Each of the 7 single layers in the table was calculated with r2SCAN+rVV10 in VASP, and the columns give the ionisation energy, band gap and electron affinity that came out. The crystal structures were relaxed beforehand with r2SCAN, a different method from the one used for these values.

```
crystal        ionisation energy (eV)  band gap (eV)  electron affinity (eV)
Zr2SeS3                         6.482          1.210                   5.272
PbAsSe                          5.998          0.966                   5.032
ZrHf3Te2Se4S2                   5.322          0.424                   4.898
SnAsSe                          6.082          2.037                   4.045
WTe2                            4.911          1.111                   3.800
GeAsSe                          5.943          2.224                   3.720
CdI2                            6.626          3.163                   3.463
```

In the electron affinity column the two ends are Zr2SeS3 and CdI2: Zr2SeS3 has the largest electron affinity with 5.272 eV, and CdI2 the smallest electron affinity with 3.463 eV. Crystals with a larger band gap tend to have a smaller electron affinity, though this is not a strict rule. The tendency does not hold for Zr2SeS3 and ZrHf3Te2Se4S2. The band gap of Zr2SeS3 is larger, 1.210 eV compared with 0.424 eV, but its electron affinity, 5.272 eV, is larger than that of ZrHf3Te2Se4S2, 4.898 eV.